I ran r2SCAN+rVV10 calculations in the unnamed plane-wave code for 10 point defects in crystals that contain aluminium, and the table gives the resulting maximum atomic spin moment and maximum gap near the Fermi level. Before these runs, the structures had already been relaxed with r2SCAN.

```
crystal     crystal structure                                               defect  max. spin moment of an atom (μB)  max. gap near the Fermi level (eV)
Al3BN4                 Cmc2_1                           Fe-doped, cell of 48 atoms                              3.47                               1.621
CrAl3Cd2S8               R-3m  S vacancy (next to 3 Al and 1 Cd), cell of 27 atoms                              2.79                               0.844
ZnAlInO4                 Imma                           Ni-doped, cell of 28 atoms                              0.84                               0.589
Sc3AlGa2N6                 Cm           Sc vacancy (site 1 of 3), cell of 35 atoms                              0.63                               1.289
ScAl2N3                P6_3mc                    Sc interstitial, cell of 49 atoms                              0.33                               1.757
Al2GaInN4               P-42m                     N interstitial, cell of 65 atoms                              0.24                               1.412
Na7Al3O8                  P-1           Na vacancy (site 7 of 7), cell of 35 atoms                              0.17                               3.553
ScAlN2                 Pna2_1            N vacancy (site 1 of 2), cell of 31 atoms                              0.12                               1.605
Al4AsP3                  Amm2                           Sn-doped, cell of 48 atoms                              0.12                               0.659
AlGa3As2P2                 Cm                           Pb-doped, cell of 32 atoms                              0.11                               0.893
```

I could not see any clear link between the maximum gap near the Fermi level and the maximum atomic spin moment in these results. The maximum atomic spin moment ranged from 0.11 μB for Pb-doped AlGa3As2P2 up to 3.47 μB for Fe-doped Al3BN4.